### Net spin moment per atom and Fermi velocity of crystals of the Cu3Au type

For 7 crystals of the Cu3Au type, the net spin moment per atom and Fermi velocity were calculated at the PBEsol level using SIESTA 5.4.2. The results are collected in the following table. All structures had been relaxed with r2SCAN before these calculations were made.

| crystal | net moment per atom (μB) | mean Fermi velocity (×10⁵ m/s) |
|---|---|---|
| V3Zn | 0.0 | 2.35 |
| VAg3 | 0.9 | 3.59 |
| FeNi3 | 1.2 | 3.06 |
| GaFe3 | 1.8 | 2.67 |
| Mn3Ge | 1.8 | 1.43 |
| Fe3Pt | 2.2 | 3.09 |
| Mn3Pb | 2.8 | 2.52 |

Within this set, the Fermi velocity does not follow the net spin moment per atom in any clear way. Of all entries, Mn3Pb has the largest net spin moment per atom (2.8 μB) and V3Zn the smallest (0.0 μB).